**Band gap, ionisation energy and electron affinity of sheets that contain tellurium**

The table gives band gap, ionisation energy and electron affinity for 8 sheets that contain tellurium, calculated with r2SCAN in GPAW. All calculations use structures relaxed with r2SCAN+D3(BJ).

| crystal | form | band gap (eV) | ionisation energy (eV) | electron affinity (eV) |
|---|---|---|---|---|
| Sn4TeSe4S3 | single layer | 1.0 | 6.26 | 5.246 |
| MoTeSe | 2 layers | 1.2 | 5.67 | 4.425 |
| GaTe | single layer | 1.9 | 5.53 | 3.680 |
| InTe | 2 layers | 1.3 | 5.31 | 3.960 |
| BiSbTe2Se | single layer | 0.9 | 5.29 | 4.354 |
| Bi2Te3 | 2 layers | 0.9 | 5.25 | 4.380 |
| Hf2TeSeS2 | single layer | 0.4 | 5.17 | 4.815 |
| As2Te3 | 2 layers | 0.6 | 4.83 | 4.208 |

- Where the band gap is larger, the ionisation energy is mostly higher too.
- The tendency fails for GaTe and Sn4TeSe4S3: band gap 1.9 eV against 1.0 eV, ionisation energy 5.53 eV against 6.26 eV. The crystal with the larger band gap, GaTe, has the lower ionisation energy.
- The band gap is largest for GaTe and smallest for Hf2TeSeS2.